Table of maximum zone-centre phonon frequency without LO shift and formation energy for crystals of space group I4/m

Calculations with SevenNet-l3i5 in SevenNet 0.13.0 provide the maximum zone-centre phonon frequency without LO shift and formation energy of 12 crystals of space group I4/m, which are given in the table below.

| crystal | max. phonon at Γ, no LO shift (cm⁻¹) | formation energy (eV/atom) |
|---|---|---|
| Ca2ZrHfO6 | 814.8 | −3.262 |
| La2AlGaO6 | 706.5 | −2.987 |
| Sr2RuSnO6 | 705.0 | −1.952 |
| Sr2HfTiO6 | 797.4 | −3.258 |
| Ca2ZrNbO6 | 726.4 | −2.922 |
| Ba2SnPbO6 | 623.1 | −1.930 |
| VW4N5 | 541.6 | −0.214 |
| Sr2HfPbO6 | 728.9 | −2.545 |
| ZrHfPb2O6 | 756.0 | −2.492 |
| Ba2ZrPbO6 | 704.8 | −2.477 |
| TaPb2BiO6 | 727.5 | −1.719 |
| Sr2ScNbO6 | 786.1 | −3.084 |

Ca2ZrHfO6 shows the highest maximum zone-centre phonon frequency without LO shift in the table (814.8 cm⁻¹), while the lowest belongs to VW4N5 (541.6 cm⁻¹). A tendency can be seen in the table: a higher maximum zone-centre phonon frequency without LO shift mostly comes with a lower formation energy. Not every pair follows this pattern. For ZrHfPb2O6 the maximum zone-centre phonon frequency without LO shift is 756.0 cm⁻¹ and for La2AlGaO6 it is 706.5 cm⁻¹, so ZrHfPb2O6 has the higher maximum zone-centre phonon frequency without LO shift, yet the formation energy of ZrHfPb2O6, −2.492 eV/atom, is higher than the −2.987 eV/atom of La2AlGaO6. Comparing TaPb2BiO6 with Ba2ZrPbO6 yields one more exception: the maximum zone-centre phonon frequency without LO shift is higher for TaPb2BiO6 (727.5 cm⁻¹) than for Ba2ZrPbO6 (704.8 cm⁻¹), but the formation energy of TaPb2BiO6 (−1.719 eV/atom) is higher than that of Ba2ZrPbO6 (−2.477 eV/atom). The 4 crystals that contain hafnium have a mean maximum zone-centre phonon frequency without LO shift of 774.3 cm⁻¹, while the others have one of 690.1 cm⁻¹.